### Crystals that contain oxygen: volume per atom and bulk modulus

The 12 crystals that contain oxygen in the table are listed with their volume per atom and bulk modulus. These were obtained from calculations with SevenNet-0 in SevenNet.

| crystal | structure | volume per atom (Å³) | bulk modulus (GPa) |
|---|---|---|---|
| ScAlSi2O7 | C2 | 10.72 | 162.9 |
| CaMgNi4O8 | I-4 | 10.98 | 112.5 |
| NbGaO4 | P2/c | 11.04 | 176.9 |
| CaAl2SnO6 | R-3 | 12.72 | 114.0 |
| Zn2CdGeSn2O8 | C2/m | 13.39 | 117.9 |
| Sr2ZrNbO6 | P4/mmm | 14.26 | 157.0 |
| BaScNbSnO6 | R3m | 14.51 | 112.4 |
| Ba2ZrHfSO5 | Imma | 16.76 | 140.2 |
| ZnAgSbO4 | I-4 | 17.11 | 42.3 |
| Li2Ga2TeO3 | C2 | 17.97 | 45.2 |
| NdSiO | R-3m | 19.04 | 74.0 |
| Ge3Se4O2 | P1 | 24.75 | 24.4 |

A larger volume per atom generally goes with a lower bulk modulus. An exception: Sr2ZrNbO6, with a larger volume per atom than CaMgNi4O8 (14.26 Å³ against 10.98 Å³), has a bulk modulus of 157.0 GPa, which is higher than the 112.5 GPa of CaMgNi4O8.